MACE was used to calculate mean nearest-neighbour distance and surface energy at the MACE-MPA-0 level for 10 films with (001) faces, and the table reports the values obtained.

```
crystal       crystal structure    film  mean nearest-neighbour distance (Å)  surface energy (J/m²)
ZrTi2N3(001)               Immm  18.6 Å                                2.129                    2.7
ZrHf2C3(001)               Immm   4.9 Å                                2.276                    3.4
NiP2(001)                  Pa-3   8.1 Å                                2.206                    0.9
NiGe(001)                  Pnma  11.7 Å                                2.370                    1.2
Co3Cu2(001)                Immm  12.6 Å                                2.469                    1.6
HfTiO4(001)                C2/m  21.6 Å                                1.940                    1.6
LaNbO4(001)              I4_1/a   8.6 Å                                1.980                    0.7
TiSiGe(001)                P2/c   6.5 Å                                2.592                    1.5
LuBi(001)             rock salt   9.2 Å                                3.048                    0.5
FeS(001)                   Pnma   8.4 Å                                2.214                    0.4
```

The largest value of mean nearest-neighbour distance is found for LuBi(001), the smallest for HfTiO4(001). The two values are 3.048 Å and 1.940 Å. The values of surface energy and mean nearest-neighbour distance in the table are not related in a clear way.